This table gives minimum direct gap and effective hole mass for 7 crystals of three elements. The values are not measured. They were calculated with LDA, using GPAW 26.7.0. The mean atomic mass follows from the chemical formula alone, so it is not a calculated result.

<table>
<tr><th>crystal</th><th>minimum direct gap (eV)</th><th>mean atomic mass (u)</th><th>hole mass (mₑ)</th></tr>
<tr><td>NbRuBi (half-Heusler)</td><td>1.5</td><td>134.3</td><td>0.642</td></tr>
<tr><td>SrSnS2 (P2_1/c)</td><td>1.2</td><td>67.6</td><td>0.217</td></tr>
<tr><td>Al2SbAs (Pmn2_1)</td><td>0.8</td><td>62.7</td><td>0.334</td></tr>
<tr><td>ScInN2 (Pmmn)</td><td>2.0</td><td>46.9</td><td>0.549</td></tr>
<tr><td>CdCO3 (R-3c)</td><td>3.9</td><td>34.5</td><td>1.506</td></tr>
<tr><td>Si2SnO6 (C2)</td><td>3.6</td><td>30.1</td><td>2.960</td></tr>
<tr><td>KNa5S6 (Amm2)</td><td>1.6</td><td>28.9</td><td>1.045</td></tr>
</table>

The table shows a tendency for the effective hole mass to increase with the minimum direct gap. Some crystals do not fit this tendency. The tendency does not hold for SrSnS2 and Al2SbAs. For SrSnS2, the minimum direct gap is 1.2 eV and the effective hole mass is 0.217 mₑ. For Al2SbAs, they are 0.8 eV and 0.334 mₑ. So SrSnS2 has the larger minimum direct gap but the smaller effective hole mass. Of all crystals in the table, CdCO3 has the largest minimum direct gap and Al2SbAs the smallest.